# Computed transverse speed of sound and elastic constant C13 of selected crystals of four elements

The data set contains 14 crystals of four elements. For each, the transverse speed of sound and elastic constant C13 were calculated with PET-OMAD-S, using UPET.

<table>
<tr><th>crystal</th><th>structure</th><th>transverse speed of sound (km/s)</th><th>C13 (GPa)</th></tr>
<tr><td>Ti2Nb2CN3</td><td>P4mm</td><td>4.82</td><td>125.98</td></tr>
<tr><td>V3Al2WC2</td><td>P3m1</td><td>4.07</td><td>112.27</td></tr>
<tr><td>HfVWC3</td><td>P3m1</td><td>3.84</td><td>192.08</td></tr>
<tr><td>ScAl2InN4</td><td>I-4</td><td>3.82</td><td>136.76</td></tr>
<tr><td>HfTiTaN3</td><td>P3m1</td><td>3.37</td><td>230.71</td></tr>
<tr><td>Ga6AsPN4</td><td>P3m1</td><td>3.25</td><td>75.33</td></tr>
<tr><td>ZrCu2WO6</td><td>R-3</td><td>3.10</td><td>156.60</td></tr>
<tr><td>Al2BSb2As</td><td>P3m1</td><td>2.74</td><td>36.77</td></tr>
<tr><td>LiZn2InSe4</td><td>I-42m</td><td>2.02</td><td>38.27</td></tr>
<tr><td>La2Cu2SnPb</td><td>P-6m2</td><td>1.94</td><td>46.47</td></tr>
<tr><td>CsKMgSe2</td><td>P-4m2</td><td>1.68</td><td>17.97</td></tr>
<tr><td>LuScBiSb</td><td>R3m</td><td>1.62</td><td>49.01</td></tr>
<tr><td>NaGaSnS4</td><td>I-4</td><td>1.53</td><td>16.47</td></tr>
<tr><td>Cs2HgSnTe4</td><td>I-42m</td><td>1.19</td><td>6.47</td></tr>
</table>

Within the table, the transverse speed of sound is highest for Ti2Nb2CN3, at 4.82 km/s, and lowest for Cs2HgSnTe4, at 1.19 km/s. In general, a higher transverse speed of sound is accompanied by a higher elastic constant C13, with some exceptions. Ti2Nb2CN3 and HfTiTaN3 run against the tendency: with a transverse speed of sound of 4.82 km/s against 3.37 km/s, Ti2Nb2CN3 has the higher transverse speed of sound, whereas its elastic constant C13, 125.98 GPa against 230.71 GPa, is lower. A second departure from the tendency appears in the comparison of V3Al2WC2 with ZrCu2WO6. Here V3Al2WC2 has the higher transverse speed of sound (4.07 km/s versus 3.10 km/s), whereas its elastic constant C13, 112.27 GPa, is lower than the 156.60 GPa computed for ZrCu2WO6.